## The distance to the site's neighbours and substitution energy of magnesium-doped crystals

Here we collect the distance to the site's neighbours and substitution energy of 12 magnesium-doped crystals. Every value was calculated with PBE, using GPAW.

| crystal | crystal structure | defect | mean distance to neighbours (Å) | substitution energy (eV) |
|---|---|---|---|---|
| In2Ge2O7 | Fd-3m | Mg-doped, cell of 44 atoms | 2.08 | -0.87 |
| CrCl3 | – | Mg-doped, sheet, cell of 32 atoms | 2.49 | -0.85 |
| Cu | fcc | Mg-doped, cell of 27 atoms | 2.62 | -0.19 |
| AlInP2 | R3m | Mg-doped, cell of 28 atoms | 2.50 | 0.20 |
| Al2InAs3 | P3m1 | Mg-doped, −1% biaxial strain in the (0001) plane, cell of 24 atoms | 2.56 | 0.49 |
| ZnAl4Pd | I222 | Mg-doped, −1.2% biaxial strain in the (100) plane, cell of 24 atoms | 2.71 | 0.77 |
| RbLi2H3 | P-3m1 | Mg-doped, cell of 24 atoms | 2.08 | 0.90 |
| BaNa2Si4 | Ima2 | Mg-doped, cell of 28 atoms | 3.52 | 1.01 |
| Si5Sn3 | P3m1 | Mg-doped, cell of 32 atoms | 2.70 | 1.02 |
| CaCuP | P6_3/mmc | Mg-doped, cell of 24 atoms | 2.43 | 1.02 |
| LiBC | P6_3/mmc | Mg-doped, cell of 54 atoms | 2.38 | 1.22 |
| SiGe | Cm | Mg-doped, cell of 24 atoms | 2.60 | 1.60 |

In this table, the distance to the site's neighbours and the substitution energy show no clear relation to each other. The substitution energy ranges from -0.87 eV for Mg-doped In2Ge2O7 up to 1.60 eV for Mg-doped SiGe. These are neutral defects. The energies listed are for atoms exchanged with the pure elements.